Crystals of space group P-62m that contain phosphorus: calculated density of states near the Fermi level and lattice parameter a

For 10 crystals of space group P-62m that contain phosphorus we calculated the density of states near the Fermi level and lattice parameter a with PBEsol, using Quantum ESPRESSO 7.5, and the results are collected in the table below.

\begin{tabular}{lrr}
\hline
crystal & DOS within 0.2 eV of the Fermi level (states/eV per atom) & a (Å) \\
\hline
Hf2P & 0.649 & 7.02 \\
Fe2P & 1.099 & 5.71 \\
NbGaP & 0.505 & 6.89 \\
ZrRuP & 0.634 & 6.41 \\
VGaP & 0.726 & 6.49 \\
TiGaP & 0.703 & 6.66 \\
NiPdP & 0.626 & 5.95 \\
Ti2P & 0.849 & 6.56 \\
MnAuP & 0.756 & 6.74 \\
Ta2NbP3 & 0.359 & 6.13 \\
\hline
\end{tabular}

The density of states near the Fermi level does not follow the lattice parameter a in any evident way here. Across the table, the lattice parameter a ranges from 5.71 Å for Fe2P to 7.02 Å for Hf2P.